We calculated the formation energy, minimum direct gap and effective electron mass of 7 crystals of space group P321. The method was PBEsol, and the program was VASP 6.6.1. The results are in the table. Unlike the other columns, the mean atomic mass was not computed. It was derived from the formula.

```
crystal,formation energy (eV/atom),mean atomic mass (u),minimum direct gap (eV),electron mass (mₑ)
Sr3TaIn3Si2O14,-2.6044,46,3.01,0.459
Li2PbF6,-2.4061,37,3.38,0.926
Sr3TaAl3Si2O14,-3.1415,35,4.68,0.989
Li2SnF6,-2.7430,27,5.39,0.773
Li2GeF6,-2.7675,22,6.31,0.821
CaH12I2O6,-1.2355,19,3.31,0.366
Li2SiF6,-3.1711,17,8.29,0.662
```

The formation energy ranged from -3.1711 eV/atom for Li2SiF6 to -1.2355 eV/atom for CaH12I2O6. Formation energy and minimum direct gap tended to move in opposite directions. A higher formation energy usually came with a smaller minimum direct gap. Li2PbF6 went against this. Its formation energy was higher than that of Sr3TaIn3Si2O14 (-2.4061 eV/atom against -2.6044 eV/atom). Yet its minimum direct gap was larger: 3.38 eV against 3.01 eV.

These calculations did not show whether every crystal here can be made. Some exist only on paper.